# Calculated electronic permittivity, static permittivity and bulk modulus of crystals that contain yttrium

Calculations with PBE in VASP 6.6.1 gave the electronic permittivity, static permittivity and bulk modulus of 11 crystals that contain yttrium. The table below shows the results.

| crystal | structure | electronic relative permittivity | static relative permittivity | bulk modulus (GPa) |
|---|---|---|---|---|
| YScIn2N4 | Pmm2 | 9.5 | 66.51 | 164.2 |
| YInN2 | R-3m | 9.0 | 40.68 | 156.5 |
| La2YScO6 | Pm | 4.1 | 18.21 | 63.3 |
| LuYV2O8 | I-4 | 5.0 | 17.75 | 143.6 |
| Y2O3 | R-3c | 4.1 | 16.82 | 137.8 |
| LuYO3 | R3c | 4.1 | 16.18 | 146.4 |
| YScAlInN4 | Cm | 6.5 | 12.57 | 130.9 |
| YAlP2 | P3m1 | 8.6 | 12.29 | 60.1 |
| Y3BePS4 | P-43m | 7.7 | 11.64 | 75.0 |
| YSc2F9 | P-3m1 | 2.1 | 7.54 | 83.4 |
| YHF2 | P4/mmm | 2.3 | 7.01 | 56.8 |

The static permittivity and the bulk modulus tend to rise together. A higher static permittivity usually goes with a higher bulk modulus. Compare La2YScO6 and LuYO3. The static permittivity is 18.21 for La2YScO6 and 16.18 for LuYO3. The bulk modulus is 63.3 GPa for La2YScO6 and 146.4 GPa for LuYO3. So La2YScO6 has the higher static permittivity but the lower bulk modulus. YScIn2N4 has the highest bulk modulus in the table (164.2 GPa). The lowest belongs to YHF2 (56.8 GPa). Averaged over the 3 crystals that contain indium, the bulk modulus is 150.5 GPa. Averaged over the others, it is 95.8 GPa.